Calculated maximum gap near the Fermi level and maximum atomic spin moment for point defects in crystals that contain sulfur

For 12 point defects in crystals that contain sulfur, the table gives the maximum gap near the Fermi level and maximum atomic spin moment as calculated with HSE06 in VASP. Before these calculations, the structures had been relaxed with another method, r2SCAN.

```
crystal     crystal structure                                      defect  max. gap near the Fermi level (eV)  max. spin moment of an atom (μB)
Mg3SeS2                  P3m1                   P-doped, cell of 24 atoms                               2.739                             0.334
BaS                 rock salt                                    6.25% La                               2.695                             0.038
ZnS                  wurtzite                   P-doped, cell of 36 atoms                               2.587                             0.218
CdSbS2Br                 C2/m                                    16.7% Se                               2.146                             0.117
Mg2SeS                    R3m                  In-doped, cell of 28 atoms                               2.137                             0.300
SiS2                        –                             4.17% Ga, sheet                               1.880                             0.136
MgCu2SiS4              Pmn2_1                  Cl-doped, cell of 32 atoms                               1.606                             0.276
ZnAg2SiS4                  Pc                  As-doped, cell of 32 atoms                               1.463                             0.295
Cu2ZnSnS4                 I-4                  Co-doped, cell of 32 atoms                               1.345                             2.500
ZnCd5Se2S4                 Cm  Cd vacancy (site 2 of 5), cell of 23 atoms                               1.298                             0.376
Ga2Ag2TeS3                 C2                   P-doped, cell of 32 atoms                               1.166                             0.213
La3SO3                    R-3                  Sb-doped, cell of 28 atoms                               0.556                             0.030
```

Comparing the maximum gap near the Fermi level with the maximum atomic spin moment does not reveal any clear pattern here. Splitting the table, the 4 crystals that contain zinc give a mean maximum atomic spin moment of 0.847 μB and the remaining ones 0.180 μB.